Crystals that contain tin and their density of states near the Fermi level, mean nearest-neighbour distance and density

We ran PBE calculations in GPAW on 9 crystals that contain tin, and what you see in the table are the resulting density of states near the Fermi level, mean nearest-neighbour distance and density. The mean atomic mass is set by the formula alone, and the calculations don't enter into it.

```
crystal,DOS within 0.2 eV of the Fermi level (states/eV per atom),mean nearest-neighbour distance (Å),mean atomic mass (u),density (g/cm³)
CdSnS2 (P4/mmm),0.172,2.83,73.81,5.41
Cd2Sn2TeS3 (Pmmm),0.202,2.85,85.75,5.78
Ti4Cr2AlSn (R-3m),0.527,2.67,55.14,5.83
GeSn2Pb (P3m1),0.222,2.76,129.31,6.21
Pd4Si3Sn2 (Amm2),0.442,2.49,83.04,6.83
HfSiSnC (Pmm2),0.717,2.18,84.32,7.55
NiCu2Sn (Heusler),0.448,2.63,76.12,8.99
SnBi (R-3m),0.605,3.47,163.84,9.04
Ni2CuSn (F-43m),0.577,2.60,74.91,9.22
```

Now compare density with density of states near the Fermi level: crystals with a higher density mostly have a higher density of states near the Fermi level too. Against the trend, Pd4Si3Sn2 has a higher density than Ti4Cr2AlSn, 6.83 g/cm³ against 5.83 g/cm³, and a density of states near the Fermi level that is lower, 0.442 states/eV per atom against 0.527 states/eV per atom.